Below are calculated distance to the site's neighbours, substitution energy and change in volume per atom for 16 point defects in crystals that contain sulfur. The values come from r2SCAN+D3(BJ)-ATM calculations run in the unnamed plane-wave code.

\begin{tabular}{lrrrrr}
\hline
crystal & crystal structure & defect & mean distance to neighbours (Å) & substitution energy (eV) & change in volume (\%) \\
\hline
ZrMoS4 & P-6m2 & I-doped, −1.6\% biaxial strain in the (0001) plane, cell of 24 atoms & 2.9406 & 0.6 & 3.70 \\
MgCu2SiS4 & Pmn2\_1 & In-doped, cell of 32 atoms & 2.4352 & 0.9 & 2.84 \\
Sb2AsS2 & C2/m & Bi-doped, cell of 30 atoms & 2.8614 & 0.3 & 2.47 \\
CdS & wurtzite & Te-doped, cell of 48 atoms & 2.8401 & 3.4 & 1.41 \\
In2S3 & R-3c & Y-doped, cell of 30 atoms & 2.7119 & -3.8 & 1.23 \\
GaS & R-3m & Sb-doped, cell of 52 atoms & 2.5581 & 2.8 & 1.22 \\
VCu3S4 & P-43m & Mo-doped, cell of 32 atoms & 2.2776 & 2.2 & 0.94 \\
ScS & rock salt & Y-doped, cell of 54 atoms & 2.6755 & -0.1 & 0.78 \\
PdS & P4\_2/m & Cl-doped, cell of 32 atoms & 2.4313 & 0.4 & 0.77 \\
HgS & zinc blende & As-doped, cell of 54 atoms & 2.4921 & 1.7 & 0.49 \\
AlCu2BS4 & I-4 & Zn-doped, cell of 32 atoms & 2.2924 & 1.4 & 0.30 \\
HfS3 & P2\_1/m & Zr-doped, cell of 48 atoms & 2.6376 & -0.2 & 0.17 \\
AlAgSeS & R3m & As-doped, +3\% biaxial strain in the (0001) plane, cell of 28 atoms & 2.5275 & 0.9 & 0.08 \\
ZrHf2S6 & P-3m1 & As-doped, cell of 36 atoms & 2.6980 & 3.0 & -0.31 \\
WSeS & P3m1 & P-doped, cell of 48 atoms & 2.4242 & 1.7 & -0.43 \\
InSbS & C2/m & O-doped, cell of 36 atoms & 2.1334 & -0.9 & -0.91 \\
\hline
\end{tabular}

The highest substitution energy belongs to Te-doped CdS and the lowest substitution energy to Y-doped In2S3. Distance to the site's neighbours and substitution energy show no consistent trend with respect to each other here. The distance to the site's neighbours of Bi-doped Sb2AsS2 (2.8614 Å) is close to that of Te-doped CdS (2.8401 Å). Their substitution energies, 0.3 eV and 3.4 eV, are not. Neutral defects only. The reference for exchanged atoms is the pure elements.